For 7 crystals of space group P-62m that contain silicon, the table gives the lattice parameter a, c-axis phonon-limited resistivity at 300 K and electron mean free path at 300 K as calculated with r2SCAN in the unnamed code.

```
crystal,a (Å),c-axis phonon-limited resistivity at 300 K (μΩ cm),electron mean free path at 300 K (nm)
TiIrSi,6.274,86.8,2
NbMoSi,6.920,40.8,5
ScPdSi,6.572,22.4,4
Ti6Si2Ge,6.899,18.4,6
Pd2Si,6.496,18.0,9
HfTiSi,6.978,13.4,9
Ni2Si,6.360,10.1,13
```

Knowing the lattice parameter a of a crystal in this table tells us little about its electron mean free path at 300 K. HfTiSi has the largest lattice parameter a in the table, 6.978 Å, and TiIrSi has the smallest lattice parameter a, 6.274 Å.